Below are the change in volume per atom, distance to the site's neighbours and substitution energy for 9 point defects in crystals that contain tantalum, calculated with SevenNet-0 as implemented in SevenNet 0.13.0.

```
crystal     crystal structure                      defect  change in volume (%)  mean distance to neighbours (Å)  substitution energy (eV)
TaNb5N6                    Cm  Sn-doped, cell of 36 atoms                   1.1                            2.268                     4.348
LaTa3O9                  C2/m  Cl-doped, cell of 26 atoms                   3.7                            2.437                     2.692
Ta6C2N                   P312  Se-doped, cell of 27 atoms                   4.6                            2.481                     1.966
YTaO4                    P2/c   F-doped, cell of 24 atoms                   0.8                            2.195                     1.128
TaNbAl6                  C2/m  In-doped, cell of 48 atoms                   0.9                            2.905                     1.019
Hf2Ta3NbC6                 Pm   B-doped, cell of 24 atoms                   0.9                            2.312                     0.442
Ta2O5                    Cmmm   F-doped, cell of 28 atoms                   1.1                            2.116                     0.113
TaNO                   P2_1/c   F-doped, cell of 24 atoms                   0.7                            2.228                     0.109
HfTaAlC                 P-3m1   O-doped, cell of 32 atoms                  -0.2                            2.234                    -0.721
```

Sn-doped TaNb5N6 has the highest substitution energy in the table at 4.348 eV, while O-doped HfTaAlC has the lowest at -0.721 eV. On the whole, a larger change in volume per atom goes along with a higher substitution energy in this set. One pair that goes against the trend is F-doped Ta2O5 and F-doped YTaO4. The change in volume per atom is 1.1 % for F-doped Ta2O5 and 0.8 % for F-doped YTaO4, while the substitution energy is 0.113 eV and 1.128 eV, so the substitution energy of F-doped Ta2O5 is lower despite its larger change in volume per atom. The 3 crystals that contain nitrogen have a mean substitution energy of 2.141 eV, against 0.779 eV for the rest.

For all of these, the defects are neutral and the energies are referenced to atoms exchanged with the pure elements.